Density of states near the Fermi level, maximum shift of a host atom and defect formation energy of point defects in crystals that contain selenium

The density of states near the Fermi level, maximum shift of a host atom and defect formation energy of 13 point defects in crystals that contain selenium fill the table below. None of these numbers is measured. The unnamed code computes them all with PBEsol.

```
crystal,crystal structure,defect,DOS within 0.4 eV of the Fermi level (states/eV per atom),max. shift of a host atom (Å),defect formation energy (eV)
Y4TeSe2,R-3m,"Se interstitial, cell of 29 atoms",0.47,0.15,-3.43
Zr4HfSe10,R-3m,"Se vacancy (site 2 of 5), cell of 44 atoms",0.37,0.43,0.70
FeCu2Se2S,P3m1,"Cu vacancy (next to 3 S), cell of 35 atoms",0.56,0.18,0.94
ZrVSe4,Pc,"Se vacancy (site 4 of 4), cell of 23 atoms",0.39,0.29,1.23
HfPtTe2Se2,–,"Te vacancy (next to 1 Hf and 2 Pt), sheet, cell of 35 atoms",0.23,0.65,1.33
Sc8Se,P-62m,"Sc vacancy (13-fold site), cell of 26 atoms",1.28,0.19,1.72
Cd3Te2Se,C2,"Te-on-Cd antisite (next to 2 Se and 2 Te), cell of 24 atoms",0.07,1.04,1.72
MnCdSeS,R3m,"S vacancy, cell of 31 atoms",0.27,0.45,2.58
Nb3ReSe8,–,"Se vacancy (site 2 of 4), sheet, cell of 35 atoms",0.46,0.17,2.61
Ir3Te4Se4,P-1,"Se interstitial, cell of 34 atoms",0.45,0.31,2.61
TiSe,NiAs type,"B interstitial, cell of 37 atoms",0.62,0.19,2.87
TaMo3Se8,–,"Se vacancy (site 2 of 4), sheet, cell of 35 atoms",0.46,0.12,2.90
Nb4VSe8,P6_3/mmc,"Se vacancy (3-fold site), cell of 25 atoms",0.46,0.07,3.38
```

Between the Te-on-Cd antisite in Cd3Te2Se, at 0.07 states/eV per atom, and the Sc vacancy in Sc8Se, at 1.28 states/eV per atom, lie the densities of states near the Fermi level of all the other crystals. The table shows an opposing tendency: a higher density of states near the Fermi level usually goes with a smaller maximum shift of a host atom. Compare the Sc vacancy in Sc8Se with the Se vacancy in Nb4VSe8. The density of states near the Fermi level is higher for the Sc vacancy in Sc8Se, 1.28 states/eV per atom against 0.46 states/eV per atom, and still the maximum shift of a host atom of the Sc vacancy in Sc8Se is larger: 0.19 Å against 0.07 Å. The defect energies apply to neutral defects and count atoms as exchanged with the pure elements.